Computed lattice parameter c, volume per atom and lattice parameter b of crystals of space group I2_12_12_1 that contain arsenic

The table lists the lattice parameter c, volume per atom and lattice parameter b of 7 crystals of space group I2_12_12_1 that contain arsenic, calculated at the PET-OMAD-S level with UPET. Calculations of this sort leave open whether all the crystals can be produced, as some of them have not been realised beyond theory.

\begin{tabular}{lrrr}
\hline
crystal & c (Å) & volume per atom (Å³) & b (Å) \\
\hline
CaSiAsP & 7.9500 & 22.25 & 6.7087 \\
GaInAsN & 10.4501 & 18.41 & 5.4081 \\
MgSiSbAs & 11.1471 & 26.37 & 6.2329 \\
ZnSiSbAs & 11.4549 & 24.14 & 5.8244 \\
GaInAsP & 11.5946 & 23.98 & 5.7526 \\
AlGaSbAs & 11.7545 & 25.65 & 5.9105 \\
AlGaBiAs & 11.8909 & 26.88 & 6.0202 \\
\hline
\end{tabular}

Crystals with a larger volume per atom tend to have a larger lattice parameter c. A counterexample is given by MgSiSbAs and GaInAsP. With a volume per atom of 26.37 Å³, MgSiSbAs exceeds GaInAsP (23.98 Å³) in this respect, but its lattice parameter c, 11.1471 Å, is smaller than the 11.5946 Å found for GaInAsP. Among the crystals considered, AlGaBiAs has the largest lattice parameter c (11.8909 Å), while CaSiAsP has the smallest (7.9500 Å).